The table lists the band gaps of 12 crystals of three elements, calculated with G0W0@PBE in VASP. All crystal structures had previously been relaxed using PBE. Unlike the other columns, the mean atomic mass is not calculated but taken from the formula.

```
crystal  structure  mean atomic mass (u)  band gap (eV)
CaZnO2        P3m1                 34.36           2.84
Y2Te2Se      P-6m2                102.40           1.51
Cd2SiO4     I4/mmm                 45.27           1.57
K3BrCl2      P-3m1                 44.68           7.00
Al3GaO6        R-3                 24.67           7.02
K2HfCl6      Fm-3m                 52.15           6.88
NaLi3H4       Pmmm                  5.98           5.29
ZrSiO4       F-43m                 30.55           6.96
B2PN          P3m1                 16.65           1.25
LaTaO4       P-4m2                 63.98           3.15
Ba2TeO        R-3m                104.56           2.09
InP2N3          Cm                 36.46           1.28
```

In this set, the band gap does not follow the mean atomic mass in any clear way. Al3GaO6 has the largest band gap in the set, 7.02 eV, while B2PN has the smallest band gap, 1.25 eV.